The table holds 20 films that contain sodium with their minimum direct gap, ionisation energy and electron affinity, all calculated with HSE06@PBE using GPAW. I used structures relaxed beforehand with PBE.

```
crystal	crystal structure	film	minimum direct gap (eV)	ionisation energy (eV)	electron affinity (eV)
NaInF4(11-20)	R-3m	7.8 Å	6.465	9.88	3.7
Na2LiF3(10-10)	P-3m1	11.0 Å	7.237	8.51	1.3
NaLiCl2(110)	–	8 Å, Li at the surface	5.828	7.93	2.1
NaAgCl2(110)	–	8 Å, Ag at the surface	3.999	7.76	4.0
NaCl(110)	rock salt	16.1 Å	5.611	7.31	1.7
NaAlO2(010)	Pna2_1	3.5 Å	4.191	6.66	2.5
Na3Ag2F5(010)	Immm	9.7 Å	3.408	6.60	3.3
NaS2(110)	I-42d	6.9 Å	3.122	6.03	2.9
NaC(110)	I4_1/acd	9.6 Å	4.572	5.83	1.3
NaBiO2(001)	C2/c	4.8 Å	3.635	5.82	2.2
RbNaHI(110)	P4mm	12.3 Å	4.217	5.42	1.3
CsNa2BO3(100)	Pmmn	11.7 Å	3.916	5.36	1.5
Na2S(110)	antifluorite	11.6 Å	3.228	5.28	2.2
Na2Se(110)	antifluorite	9.7 Å	2.909	5.26	2.4
Na2Te(110)	antifluorite	10.4 Å	2.815	5.19	2.4
Na4H3F(110)	P4/mmm	7.2 Å	4.397	5.06	0.7
NaSbSeS(11-20)	R3m	10.2 Å	1.625	5.02	3.5
Cs3RbNa2Au6Se6(010)	–	11 Å, Na at the surface	2.286	4.88	2.6
KNa2AuO2(001)	Pnnm	7.9 Å	2.549	4.14	1.6
NaSb(001)	P2_1/c	11.2 Å	1.365	3.83	2.5
```

The minimum direct gap runs from 1.365 eV for NaSb(001) up to 7.237 eV for Na2LiF3(10-10). Crystals with a higher ionisation energy mostly have a larger minimum direct gap as well, though not in every case. One exception is NaS2(110): its ionisation energy is higher than that of Na4H3F(110) (6.03 eV against 5.06 eV), yet its minimum direct gap is smaller (3.122 eV against 4.397 eV). The same kind of break shows up for NaAgCl2(110) and NaC(110). With 7.76 eV, NaAgCl2(110) has a higher ionisation energy than NaC(110) with 5.83 eV, but NaAgCl2(110) ends up with the smaller minimum direct gap, 3.999 eV versus 4.572 eV. Averaged over the 4 crystals that contain fluorine, the minimum direct gap is 5.377 eV. For the rest it is 3.492 eV.